**Crystals of two elements: extinction coefficient at 193 nm, refractive index at 589 nm and refractive index at 193 nm**

For 7 crystals of two elements, the extinction coefficient at 193 nm, refractive index at 589 nm and refractive index at 193 nm were calculated with LDA, using Elk, and the results are collected in the table. All calculations start from structures that were relaxed earlier with r2SCAN. No calculation enters the mean atomic mass, which follows from the composition given by each formula.

\begin{tabular}{lrrrrr}
\hline
crystal & structure & extinction coefficient at 193 nm & refractive index at 589 nm & mean atomic mass (u) & refractive index at 193 nm \\
\hline
InTe & I4/mcm & 1.968 & 4.95 & 121 & 0.85 \\
TaAg & CsCl type & 2.454 & 2.39 & 144 & 1.97 \\
TiIr & CsCl type & 2.496 & 3.96 & 120 & 1.10 \\
Ti5Si3 & P6\_3/mcm & 2.545 & 2.96 & 40 & 2.09 \\
Hf5Si3 & P6\_3/mcm & 2.689 & 3.46 & 122 & 2.08 \\
W2Si & P-31m & 2.765 & 4.89 & 132 & 1.28 \\
MoSi2 & P6\_222 & 3.718 & 4.95 & 51 & 2.14 \\
\hline
\end{tabular}

As a rule, where the extinction coefficient at 193 nm is higher, the refractive index at 193 nm is higher too. Compare W2Si with Ti5Si3: although W2Si has the higher extinction coefficient at 193 nm, 2.765 as opposed to 2.545, its refractive index at 193 nm (1.28) is lower than that of Ti5Si3 (2.09). Although TaAg (2.454) and TiIr (2.496) hardly differ in extinction coefficient at 193 nm, the refractive index at 193 nm is 1.97 for the first and 1.10 for the second.